For 15 crystals of two elements I computed the density and formation energy with PET-MAD-S 1.6. The calculations were carried out in UPET, and the table summarizes the results.

```
crystal    structure  density (g/cm³)  formation energy (eV/atom)
Ru2Pb3         P-4c2           12.899                        0.27
SiSn        wurtzite            4.449                        0.17
PtGe4         P4/nbm            9.017                        0.00
InAg              Pm            8.885                       −0.01
AgAu4           R-3m           16.779                       −0.02
Ti3Cu          Pm-3n            5.598                       −0.02
InAs       NiAs type            6.759                       −0.08
Al3Cu2          C2/m            4.992                       −0.13
TaZn2    cubic Laves           11.885                       −0.17
WP2           Cmc2_1            9.185                       −0.40
ThPb        I4_1/amd           11.993                       −0.46
VP         rock salt            4.875                       −0.56
ThBi       NiAs type           10.345                       −0.71
SrPb            Cmcm            6.657                       −0.73
VN          P6_3/mmc            6.265                       −1.31
```

Across this set, the formation energy does not follow the density in any clear way. Of the crystals in the table, AgAu4 has the highest density, 16.779 g/cm³, and SiSn has the lowest, 4.449 g/cm³.